Here we look at 7 sodium-doped crystals. For each one the table gives gap between filled and empty levels, substitution energy and maximum atomic spin moment, calculated with HSE06 using the unnamed code.

| crystal | crystal structure | defect | gap between filled and empty levels (eV) | substitution energy (eV) | max. spin moment of an atom (μB) |
|---|---|---|---|---|---|
| MgSe | wurtzite | Na-doped, cell of 36 atoms | 0.00 | 2.745 | 0.2 |
| GeO2 | P4_2/mnm | Na-doped, cell of 48 atoms | 0.04 | 9.072 | 0.6 |
| MgSiN2 | Pna2_1 | Na-doped, cell of 32 atoms | 1.08 | 3.866 | 0.5 |
| SrO2 | Cmcm | Na-doped, cell of 48 atoms | 1.42 | 4.172 | 0.3 |
| ZrO2 | P2_1/c | Na-doped, cell of 24 atoms | 2.10 | 12.489 | 0.8 |
| Ta2O5 | C2/c | Na-doped, cell of 28 atoms | 2.27 | 13.625 | 1.3 |
| TiO2 | I4_1/amd | Na-doped, cell of 54 atoms | 2.92 | 9.912 | 0.3 |

The gap between filled and empty levels is largest for Na-doped TiO2 (2.92 eV) and smallest for Na-doped MgSe (0.00 eV). On the whole, a larger gap between filled and empty levels goes with a higher substitution energy in this table. A few crystals may not follow this. The tendency does not hold everywhere. Take Na-doped MgSiN2 and Na-doped GeO2. The gap between filled and empty levels of Na-doped MgSiN2 is 1.08 eV and that of Na-doped GeO2 is 0.04 eV, so Na-doped MgSiN2 has the larger gap between filled and empty levels. Even so, the substitution energy of Na-doped MgSiN2 is lower than that of Na-doped GeO2, 3.866 eV compared with 9.072 eV.